Gap between filled and empty levels and change in volume per atom of calcium-doped crystals

For this exercise I calculated the gap between filled and empty levels and change in volume per atom of 12 calcium-doped crystals with PBEsol, running VASP 6.6.1, and collected the results in the table below.

<table>
<tr><th>crystal</th><th>crystal structure</th><th>defect</th><th>gap between filled and empty levels (eV)</th><th>change in volume (%)</th></tr>
<tr><td>Y3Sc2InN6</td><td>P2/m</td><td>Ca-doped, cell of 24 atoms</td><td>0.000</td><td>2.0</td></tr>
<tr><td>Na2PdC2</td><td>P-3m1</td><td>Ca-doped, −1.2% biaxial strain in the (0001) plane, cell of 30 atoms</td><td>0.000</td><td>−0.1</td></tr>
<tr><td>CsKH2F4</td><td>I422</td><td>Ca-doped, cell of 32 atoms</td><td>0.000</td><td>1.8</td></tr>
<tr><td>Sc5GaN6</td><td>P4/mmm</td><td>Ca-doped, cell of 48 atoms</td><td>0.000</td><td>1.1</td></tr>
<tr><td>ScAl3O6</td><td>R3</td><td>Ca-doped, cell of 40 atoms</td><td>0.000</td><td>1.0</td></tr>
<tr><td>ZnO</td><td>wurtzite</td><td>Ca-doped, cell of 36 atoms</td><td>0.857</td><td>2.1</td></tr>
<tr><td>BaSnO3</td><td>cubic perovskite</td><td>Ca-doped, cell of 40 atoms</td><td>1.128</td><td>−0.9</td></tr>
<tr><td>SrTiO3</td><td>I4/mcm</td><td>Ca-doped, cell of 40 atoms</td><td>1.997</td><td>−0.7</td></tr>
<tr><td>Ba2ZrPbO6</td><td>Fm-3m</td><td>Ca-doped, cell of 40 atoms</td><td>2.407</td><td>−0.7</td></tr>
<tr><td>BaO2</td><td>I4/mmm</td><td>Ca-doped, cell of 24 atoms</td><td>2.565</td><td>−1.6</td></tr>
<tr><td>SrO</td><td>rock salt</td><td>Ca-doped, cell of 32 atoms</td><td>3.160</td><td>−1.2</td></tr>
<tr><td>Ba2ZrHfO6</td><td>P4/mmm</td><td>Ca-doped, cell of 30 atoms</td><td>3.442</td><td>−0.9</td></tr>
</table>

A larger change in volume per atom tends to come with a smaller gap between filled and empty levels here, although the pattern is not strict. Among the exceptions I count Ca-doped ZnO and Ca-doped Na2PdC2. Here the crystal with the larger change in volume per atom, Ca-doped ZnO (2.1 % against −0.1 %), has the larger gap between filled and empty levels (0.857 eV against 0.000 eV). Among the 8 crystals that contain oxygen, the gap between filled and empty levels averages 1.945 eV. The remaining crystals average 0.000 eV.